## Computed bulk modulus and Young's modulus for a set of crystals of space group P2_1/c

This table gathers calculated values of the bulk modulus and Young's modulus for 9 crystals of space group P2_1/c. All of them come from MACE-MPA-0 calculations run in MACE.

| crystal | bulk modulus (GPa) | Young's modulus (GPa) |
|---|---|---|
| VWO4 | 149.2 | 179 |
| BaZrAl2O6 | 114.1 | 157 |
| ScNbO4 | 197.2 | 240 |
| IrRuO4 | 270.4 | 311 |
| YScAl2O6 | 112.2 | 121 |
| CaLa2NbO6 | 127.8 | 119 |
| Sr2ZrHfO6 | 152.3 | 217 |
| TiIrO4 | 247.8 | 261 |
| YScTi2O6 | 136.8 | 145 |

In general, a higher bulk modulus goes along with a higher Young's modulus in these crystals, with some exceptions. A counterexample appears with CaLa2NbO6 and BaZrAl2O6: with 127.8 GPa against 114.1 GPa, CaLa2NbO6 has the higher bulk modulus, and still its Young's modulus is lower, at 119 GPa compared with 157 GPa. Among all entries, IrRuO4 shows the highest Young's modulus and CaLa2NbO6 the lowest Young's modulus, with values of 311 GPa and 119 GPa respectively. Calculations of this kind do not show whether all of these crystals can be made, and some of them exist only on paper.